**Computed density, mean nearest-neighbour distance and band gap of selected crystals of space group Fm-3m**

The calculations used AM05 as implemented in Quantum ESPRESSO. They were carried out for 9 crystals of space group Fm-3m. The table gives the resulting density, mean nearest-neighbour distance and band gap. Mean atomic masses come from the formulas alone. No calculation was needed for them.

| crystal | density (g/cm³) | mean nearest-neighbour distance (Å) | band gap (eV) | mean atomic mass (u) |
|---|---|---|---|---|
| CoW3 | 17.6 | 2.656 | 0.0 | 152.61 |
| NiW3 | 17.5 | 2.659 | 0.0 | 152.55 |
| AgW3 | 17.3 | 2.741 | 0.0 | 164.85 |
| Ba2TaBiO6 | 7.9 | 2.232 | 2.6 | 76.06 |
| KLaHf2O6 | 7.6 | 2.218 | 2.7 | 63.10 |
| Sr2VReO6 | 7.2 | 2.089 | 0.0 | 50.84 |
| KLaZr2O6 | 5.4 | 2.237 | 2.5 | 45.64 |
| KLaTi2O6 | 5.2 | 2.106 | 1.8 | 36.97 |
| K2TlBiCl6 | 3.2 | 2.989 | 2.0 | 70.43 |

The mean nearest-neighbour distance and the mean atomic mass tend to rise together. This holds for most, though not necessarily all, entries. K2TlBiCl6 and CoW3 go against this tendency. K2TlBiCl6 has the larger mean nearest-neighbour distance, 2.989 Å against 2.656 Å. Yet its mean atomic mass is lower, 70.43 u against 152.61 u.

KLaZr2O6 and KLaHf2O6 likewise contradict the tendency. Of the two, KLaZr2O6 has the larger mean nearest-neighbour distance (2.237 Å versus 2.218 Å). The mean atomic mass of KLaZr2O6 (45.64 u) is still lower than that of KLaHf2O6 (63.10 u). The largest mean nearest-neighbour distance in the table belongs to K2TlBiCl6, with 2.989 Å. The smallest belongs to Sr2VReO6, with 2.089 Å. Down the group, the mean nearest-neighbour distance neither rises nor falls all the way: KLaTi2O6 2.106 Å, KLaZr2O6 2.237 Å, KLaHf2O6 2.218 Å.